# Crystals of space group Imm2 that contain oxygen: formation energy and band gap

The rows hold 20 crystals of space group Imm2 that contain oxygen. Their formation energy and band gap are calculated values, obtained with PBE in Quantum ESPRESSO. The mean atomic mass is not a calculated result. It follows from the formula.

```
crystal        formation energy (eV/atom)  mean atomic mass (u)  band gap (eV)
TiAl2PbO6                          -2.405                 40.50          1.360
TiTa2VO8                           -2.743                 49.06          0.000
Cd6SiGeO2                          -0.125                 80.72          0.000
ScTa2AlO8                          -3.005                 46.82          2.830
BaHfAl2O6                          -2.896                 46.58          3.943
LiAgPdO2                           -0.713                 50.65          0.721
TiTa2MoO8                          -2.553                 52.81          0.000
CaHfAl2O6                          -3.083                 36.85          4.251
BaSrTi2O6                          -3.114                 41.67          2.222
MgHfAl2O6                          -2.966                 35.28          3.977
Mg2ZnCdO4                          -1.836                 36.30          0.636
Si3GeO8                            -2.329                 23.74          3.610
Al2SnPbO6                          -1.989                 47.59          0.764
SrHfAl2O6                          -3.031                 41.61          4.162
BeCd2O3                            -1.436                 46.97          0.471
Hf2TiSnPb4O12                      -2.195                 77.22          2.412
Na2La2Sb2O                         -1.400                 83.33          0.000
BaZrAl2O6                          -2.890                 37.85          3.319
Hf2Si4SnPbO16                      -2.297                 43.80          1.333
LaLuAl2O6                          -3.266                 46.38          4.560
```

Band gap and formation energy run in opposite directions, as a rule. A larger band gap mostly comes with a lower formation energy. Exceptions exist. Take Al2SnPbO6: its band gap, 0.764 eV, is larger than that of TiTa2VO8, 0.000 eV. Yet its formation energy, -1.989 eV/atom, is higher than that of TiTa2VO8, -2.743 eV/atom. Compare also BaHfAl2O6 and BaSrTi2O6. BaHfAl2O6 has the larger band gap: 3.943 eV, while BaSrTi2O6 has 2.222 eV. Its formation energy is nevertheless higher: -2.896 eV/atom, while BaSrTi2O6 has -3.114 eV/atom. Split the table. The 3 crystals that contain cadmium average -1.132 eV/atom in formation energy, the remaining ones -2.522 eV/atom. The formation energy ranges from -3.266 eV/atom for LaLuAl2O6 to -0.125 eV/atom for Cd6SiGeO2. For MgHfAl2O6 -2.966 eV/atom, CaHfAl2O6 -3.083 eV/atom, SrHfAl2O6 -3.031 eV/atom, BaHfAl2O6 -2.896 eV/atom, the formation energy shows no steady trend down the group.